**The change in volume per atom and distance to the site's neighbours of point defects in crystals that contain silicon**

The table below lists the change in volume per atom and distance to the site's neighbours of 14 point defects in crystals that contain silicon. All values were calculated with PBEsol in GPAW.

| crystal | crystal structure | defect | change in volume (%) | mean distance to neighbours (Å) |
|---|---|---|---|---|
| Si | C2/m | As-doped, cell of 32 atoms | 0.2 | 2.4159 |
| Si3Ge | Cm | 11.1% B | -7.2 | 2.0989 |
| Si7Ge | Pm | As-doped, cell of 32 atoms | -0.1 | 2.4286 |
| Zr2Si | I4/mcm | Ge-doped, cell of 24 atoms | 0.4 | 2.7848 |
| Si7Ge5 | Cm | 4.76% Al | 0.7 | 2.4390 |
| Si4SnC5 | R3m | P-doped, cell of 40 atoms | 2.8 | 2.1944 |
| Si2PbC3 | P3m1 | 16.7% B | 3.2 | 2.0414 |
| SiGe5 | Imm2 | In-doped, +1% biaxial strain in the (001) plane, cell of 30 atoms | 0.8 | 2.5625 |
| Si5Ge7 | Cm | 20% In | 4.5 | 2.5816 |
| Si3Ge4Sn | Pmm2 | C-doped, cell of 32 atoms | -3.8 | 2.1081 |
| CoSi | P2_13 | Ni-doped, cell of 32 atoms | 0.2 | 2.5265 |
| NbSiC2 | R3m | 25% Al | 1.8 | 2.0316 |
| Si5Ge | C2/m | 10% As | 1.0 | 2.4348 |
| SiGe11 | P3m1 | 9.09% Ga | 0.3 | 2.4761 |

The largest change in volume per atom in the table belongs to Si5Ge7 with 20% In (4.5 %), and the smallest to Si3Ge with 11.1% B (-7.2 %). There is no clear connection here between the distance to the site's neighbours and the change in volume per atom. Taken together, the 3 crystals in the table that contain carbon have a mean change in volume per atom of 2.6 %. For the other crystals, the mean is -0.3 %.